Results for point defects in crystals that contain tin: maximum atomic spin moment, change in volume per atom and distance to the site's neighbours

The table lists the maximum atomic spin moment, change in volume per atom and distance to the site's neighbours of 10 point defects in crystals that contain tin, calculated with PBEsol in the unnamed plane-wave code.

```
crystal	crystal structure	defect	max. spin moment of an atom (μB)	change in volume (%)	mean distance to neighbours (Å)
MnCo2Sn	Heusler	25% Ga	3.26	-3.250	2.4548
Cu2ZnSnS4	I-4	Cr-doped, cell of 32 atoms	3.13	0.181	2.3186
AuSn	NiAs type	V-doped, cell of 32 atoms	1.98	-0.889	2.7788
Si3Ge4Sn	I2_12_12_1	Fe-doped, cell of 32 atoms	1.85	-0.656	2.3262
Mn3SnC	Pm-3m	B-doped, cell of 35 atoms	1.06	0.795	1.9780
Zr2AuIrSn2	R3m	Fe-doped, cell of 24 atoms	0.73	-1.153	2.6451
Ti3SnO8	Immm	12.5% N	0.59	2.081	2.0543
Ga4SiSnO10	Amm2	10% N	0.57	1.466	1.9402
Sn3N4	P31c	C-doped, cell of 28 atoms	0.50	0.514	2.1043
SnO2	rutile	6.25% P	0.46	6.229	2.3872
```

The maximum atomic spin moment and the change in volume per atom broadly move in opposite directions across the table. The trend does not hold for Cr-doped Cu2ZnSnS4 against Fe-doped Zr2AuIrSn2. Although Cr-doped Cu2ZnSnS4 has a larger maximum atomic spin moment, 3.13 μB compared with 0.73 μB, its change in volume per atom of 0.181 % is larger than the -1.153 % of Fe-doped Zr2AuIrSn2.